### Table of formation energy, maximum zone-centre phonon frequency without LO shift, volume per atom and minimum optical phonon frequency for crystals that contain lead

Calculated formation energy, maximum zone-centre phonon frequency without LO shift, volume per atom and minimum optical phonon frequency of 10 crystals that contain lead (MACE-MPA-0, MACE).

```
crystal	structure	formation energy (eV/atom)	max. phonon at Γ, no LO shift (cm⁻¹)	volume per atom (Å³)	min. optical phonon at Γ (cm⁻¹)
Ca2RuPbO6	P4/mmm	-1.66	767	13.82	-189
Li2PbO2	C2/c	-1.53	744	15.07	-130
NbRuPb2O6	P4/mmm	-1.66	619	13.53	-96
BaSrHfPbO6	Pmm2	-2.66	702	15.30	-95
MnPbS3	P6_3mc	-0.43	312	20.43	-87
Li4PbN2	I4_1/amd	-0.16	751	13.70	-82
ZrHfPb2O6	I4/m	-2.65	754	14.40	-78
La2InSi2Pb	Imm2	-0.39	293	27.28	-46
Li6PtPb2	P-62m	-0.32	325	18.73	14
Zr10AlSnPb6	P-31m	-0.35	303	22.95	53
```

As the volume per atom rises, the maximum zone-centre phonon frequency without LO shift mostly falls. The trend does not hold for ZrHfPb2O6 and NbRuPb2O6. ZrHfPb2O6 has the larger volume per atom, 14.40 Å³ against 13.53 Å³, but its maximum zone-centre phonon frequency without LO shift is higher, 754 cm⁻¹ against 619 cm⁻¹. The mean volume per atom is 14.42 Å³ among the 5 crystals that contain oxygen and 20.62 Å³ among the others. La2InSi2Pb has the largest volume per atom (27.28 Å³), NbRuPb2O6 the smallest volume per atom (13.53 Å³). A negative phonon frequency in the table marks an imaginary mode, which means that the structure is not stable as given.